Listed below are 8 crystals that contain cobalt with their density of states near the Fermi level and product of resistivity and mean free path, all calculated with PBE using VASP.

```
crystal   structure  DOS within 0.2 eV of the Fermi level (states/eV per atom)  resistivity × mean free path (×10⁻¹⁶ Ω m²)
TaCo2Ru      P4/mmm                                                       1.07                                         6.7
MgCo3C        Pm-3m                                                       0.64                                        16.3
CoAu         P4/mmm                                                       1.20                                         7.6
CoCu2Ag        Pmmm                                                       0.91                                         9.9
LaCo2B2      I4/mmm                                                       0.44                                        14.3
Al2Co        I4/mmm                                                       0.49                                        15.0
TiCoCuPd       P4mm                                                       0.44                                        21.9
LuCoC2         Amm2                                                       0.40                                        20.0
```

The values of product of resistivity and mean free path span from 21.9 ×10⁻¹⁶ Ω m² for TiCoCuPd down to 6.7 ×10⁻¹⁶ Ω m² for TaCo2Ru. In general, the density of states near the Fermi level is lower where the product of resistivity and mean free path is larger. Compared with LaCo2B2, MgCo3C goes against the tendency. Its product of resistivity and mean free path is larger (16.3 ×10⁻¹⁶ Ω m² against 14.3 ×10⁻¹⁶ Ω m²), but its density of states near the Fermi level is higher (0.64 states/eV per atom against 0.44 states/eV per atom).